Using FLEUR with revPBE, we computed the density of states near the Fermi level and Fermi velocity of 10 crystals of the NiAs type. The results are listed in the table. For the geometry, structures that had previously been relaxed with PBEsol were used. No calculation was needed for the mean atomic mass, as it was obtained from the formula of each crystal.

| crystal | mean atomic mass (u) | DOS within 0.2 eV of the Fermi level (states/eV per atom) | mean Fermi velocity (×10⁵ m/s) |
|---|---|---|---|
| LuS | 103.52 | 0.6 | 4.7 |
| CuSn | 91.13 | 0.3 | 11.8 |
| AuSn | 157.84 | 0.3 | 11.5 |
| IrSn | 155.47 | 0.4 | 8.2 |
| PtSn | 156.90 | 0.4 | 10.6 |
| SiSn | 73.40 | 0.5 | 10.6 |
| GaP | 50.35 | 0.4 | 7.5 |
| VN | 32.47 | 0.5 | 2.8 |
| HfN | 96.25 | 0.4 | 5.0 |
| TaSi | 104.52 | 0.5 | 5.5 |

The Fermi velocity ranged from 2.8 ×10⁵ m/s for VN to 11.8 ×10⁵ m/s for CuSn. When the crystals were compared, those with a higher Fermi velocity mostly had a lower density of states near the Fermi level. An exception to this was SiSn: its Fermi velocity (10.6 ×10⁵ m/s) was higher than that of HfN (5.0 ×10⁵ m/s), but its density of states near the Fermi level (0.5 states/eV per atom) was higher than that of HfN (0.4 states/eV per atom). Splitting the table into the 5 crystals that contain tin and the rest gave a mean Fermi velocity of 10.5 ×10⁵ m/s for the first group and 5.1 ×10⁵ m/s for the second.